Results for films that contain oxygen: band gap and mean nearest-neighbour distance

The table covers 12 films that contain oxygen. Their band gap and mean nearest-neighbour distance were obtained from calculations with PBEsol in the unnamed code.

```
crystal         crystal structure                    film  band gap (eV)  mean nearest-neighbour distance (Å)
HfO2(100)                  Pca2_1                  10.5 Å           4.10                                1.999
CdO(001)                rock salt                  14.1 Å           0.00                                2.338
Ba2ZrO4(100)               I4/mmm                   4.2 Å           2.86                                2.176
TiIrO4(100)                  Cmmm                   9.6 Å           0.00                                1.919
LuGaO3(001)                  C2/m                  11.9 Å           1.65                                1.899
NaNbO3(11-20)                 R3c                  11.0 Å           2.57                                1.969
KNa2AsO4(100)               I-42m                  11.5 Å           3.28                                1.966
LaTaSi2O8(100)              I-4m2                   3.4 Å           1.87                                1.725
PaSO(110)            half-Heusler                   8.4 Å           0.00                                2.283
Sr2Cu3O5(100)                Cmmm                   3.9 Å           0.00                                1.978
SnO2(001)                    Pbcn                  10.5 Å           0.64                                2.022
RuWO4(010)                      –  14 Å, O at the surface           0.00                                1.943
```

The mean nearest-neighbour distance ranges from 1.725 Å for LaTaSi2O8(100) to 2.338 Å for CdO(001). There is no clear relation between mean nearest-neighbour distance and band gap in this table. KNa2AsO4(100) and Sr2Cu3O5(100) have nearly the same mean nearest-neighbour distance (1.966 Å and 1.978 Å) but clearly different band gaps (3.28 eV and 0.00 eV).